We calculated the formation energy and net spin moment per atom of 9 crystals that contain iridium. The method was PBEsol. The calculations ran in Quantum ESPRESSO 7.5. Unlike the other values, the mean atomic mass is fixed by the formula.

| crystal | structure | mean atomic mass (u) | formation energy (eV/atom) | net moment per atom (μB) |
|---|---|---|---|---|
| Ti4FeNiIr2 | R-3m | 86.3 | -0.65 | 0.03 |
| Sr4IrRuO8 | C2/m | 55.1 | -2.12 | 0.12 |
| Fe3NiPtIr | P4mm | 102.3 | 0.02 | 1.78 |
| FeIr2MoB2 | Pmn2_1 | 93.0 | -0.22 | 0.34 |
| MnIr5 | Cmmm | 169.3 | -0.10 | 0.30 |
| Ir2Pb2O5 | P4/mmm | 97.6 | -0.61 | 0.19 |
| Co4Ir2WMo | Amm2 | 112.5 | -0.16 | 0.19 |
| Co6Ir | Cmcm | 78.0 | 0.29 | 1.57 |
| Fe2CoPt2Ir3 | Pmm2 | 142.2 | -0.04 | 0.98 |

The largest net spin moment per atom in the table belongs to Fe3NiPtIr, at 1.78 μB. The smallest belongs to Ti4FeNiIr2, at 0.03 μB. As a rule, a higher formation energy goes with a larger net spin moment per atom in this table. The tendency does not hold for Ti4FeNiIr2 and Sr4IrRuO8. The formation energy of Ti4FeNiIr2 is -0.65 eV/atom, that of Sr4IrRuO8 is -2.12 eV/atom. The net spin moment per atom of Ti4FeNiIr2 is 0.03 μB, that of Sr4IrRuO8 is 0.12 μB, so it is smaller for Ti4FeNiIr2.